## Calculated density, maximum atomic spin moment and mean nearest-neighbour distance of crystals that contain manganese

In this example we consider 10 crystals that contain manganese. For each of them the density, maximum atomic spin moment and mean nearest-neighbour distance were calculated at the PBE level using VASP, and the results are collected in the following table.

| crystal | structure | density (g/cm³) | max. spin moment of an atom (μB) | mean nearest-neighbour distance (Å) |
|---|---|---|---|---|
| Mn2CdSb | P-6m2 | 6.81 | 3.522 | 2.751 |
| MnZnTeSe | P3m1 | 6.17 | 4.171 | 2.762 |
| Mn2BiPO6 | R3m | 5.55 | 3.824 | 1.839 |
| MnAl3Ni4 | Im-3m | 6.35 | 3.302 | 2.507 |
| MnCu7As4 | Amm2 | 7.57 | 3.101 | 2.482 |
| ScMn6Ge6 | P6/mmm | 7.31 | 2.079 | 2.540 |
| Mn3Fe9Co4 | Pmmm | 8.22 | 2.444 | 2.453 |
| MnCdTe2 | P-4m2 | 5.25 | 4.134 | 2.756 |
| Mn2AlInCo4 | R-3m | 8.13 | 2.803 | 2.441 |
| Mn6GePbC2 | P4/mmm | 8.98 | 2.368 | 2.091 |

The density ranges from 5.25 g/cm³ for MnCdTe2 to 8.98 g/cm³ for Mn6GePbC2. The table suggests an inverse connection between maximum atomic spin moment and density. Crystals with a larger maximum atomic spin moment usually show a lower density. The tendency does not hold for every pair. Compare Mn3Fe9Co4 and ScMn6Ge6: Mn3Fe9Co4 has the larger maximum atomic spin moment (2.444 μB against 2.079 μB), while its density is higher (8.22 g/cm³ against 7.31 g/cm³).

A word of caution is in order. Calculations like these do not reveal whether all of these crystals can be made, and some are known only on paper.